Computed values of distance to the site's neighbours and maximum gap near the Fermi level: point defects in crystals that contain oxygen

Listed below are 8 point defects in crystals that contain oxygen with their distance to the site's neighbours and maximum gap near the Fermi level, as obtained from PBEsol+U calculations in SIESTA.

```
crystal,crystal structure,defect,mean distance to neighbours (Å),max. gap near the Fermi level (eV)
TiO2,I4_1/amd,"In-doped, +2.4% biaxial strain in the (001) plane, cell of 24 atoms",2.03,3.639
ZnSnO3,R-3,"Fe-doped, cell of 40 atoms",1.99,0.881
InCuO2,P6_3/mmc,"Cd-doped, cell of 32 atoms",2.28,0.458
CsCuO2,Cmcm,12.5% Zn,1.91,0.700
Li2Ti6O13,C2/m,3.85% N,2.09,2.508
CdTiO3,R-3,8.33% N,2.01,2.213
Li4H3BrO3,P2_1/m,6.25% Co,2.12,1.915
ZrHf2TiO8,Pmm2,12.5% N,2.10,1.573
```

Sorting the entries by distance to the site's neighbours does not bring the maximum gap near the Fermi level into any clear order.